# Crystals that contain zinc: minimum direct gap and effective electron mass

The table lists the minimum direct gap and effective electron mass of 19 crystals that contain zinc, calculated with WC in SIESTA.

```
crystal     structure  minimum direct gap (eV)  electron mass (mₑ)
Ba2ZnB2O6        R-3m                      3.7               0.456
ZnPb3Se4         P3m1                      1.2               0.427
Hf2ZnCdO6          R3                      3.5               0.407
HfZn2SiO6          R3                      3.5               0.349
HfZn2GeO6          R3                      3.0               0.298
Mg2ZnCdO4         R3m                      1.5               0.246
MgZn5O6         P-3m1                      1.5               0.222
ZnCdGeO4         Imma                      0.5               0.182
Zn3GaInO6         R3m                      1.1               0.179
MgZnCdS3         P3m1                      1.8               0.178
ZnCdSnO4         Imma                      0.3               0.169
ZnGeN2          I-42d                      1.6               0.169
MgZn2SeS2       I-4m2                      2.0               0.167
VZn3N3       P6_3/mmc                      0.5               0.159
MgZnCdSe3        P3m1                      1.1               0.110
Zn3CdO4          Amm2                      0.4               0.108
Zn4TeSe2S        Pmm2                      1.0               0.101
MgZnCdTe3        P3m1                      1.1               0.100
Zn3HgSe2S2       Amm2                      0.8               0.084
```

Crystals with a larger effective electron mass mostly have a larger minimum direct gap as well. ZnCdSnO4 and MgZnCdTe3 run against this: ZnCdSnO4 has the larger effective electron mass (0.169 mₑ against 0.100 mₑ), yet its minimum direct gap is smaller (0.3 eV against 1.1 eV). ZnPb3Se4 and MgZn2SeS2 also run against the tendency, since the effective electron mass is larger for ZnPb3Se4 (0.427 mₑ against 0.167 mₑ) but the minimum direct gap of ZnPb3Se4 (1.2 eV) is smaller than that of MgZn2SeS2 (2.0 eV). The effective electron mass hardly differs between ZnCdSnO4 (0.169 mₑ) and MgZn2SeS2 (0.167 mₑ), while the minimum direct gap does (0.3 eV against 2.0 eV).